Calculated values of density, volume per atom and band gap are reported here for 9 crystals that contain oxygen. All calculations used TPSS as implemented in VASP.

| crystal | density (g/cm³) | volume per atom (Å³) | band gap (eV) |
|---|---|---|---|
| BaO (P6_3/mmc) | 5.1 | 24.92 | 2.7 |
| Ba2TaBiO6 (Fm-3m) | 7.9 | 16.08 | 2.6 |
| KLaTiO4 (P4/nmm) | 4.8 | 14.43 | 2.5 |
| Ba2HfTiO6 (Fm-3m) | 7.2 | 13.76 | 2.4 |
| KLaTi2O6 (Amm2) | 5.1 | 12.10 | 1.9 |
| Ba2TaAlO6 (P4/mmm) | 7.4 | 12.96 | 0.9 |
| Si2BiSbO8 (I-4m2) | 6.0 | 11.96 | 0.1 |
| ReO3 (ReO3 type) | 7.1 | 13.63 | 0.0 |
| K2WSnO6 (P4/mmm) | 6.0 | 13.09 | 0.0 |

The data show a tendency for band gap to increase with volume per atom: entries with a larger volume per atom mostly have a larger band gap. The tendency does not hold for ReO3 compared with KLaTi2O6. With volume per atom values of 13.63 Å³ and 12.10 Å³, their band gaps are 0.0 eV and 1.9 eV, so the band gap of ReO3 is smaller.

Of the crystals listed, 4 contain barium. Their mean band gap is 2.1 eV, against 0.9 eV for the others. Similar volume per atom does not imply similar band gap: KLaTi2O6 (12.10 Å³, 1.9 eV) and Si2BiSbO8 (11.96 Å³, 0.1 eV) are an example.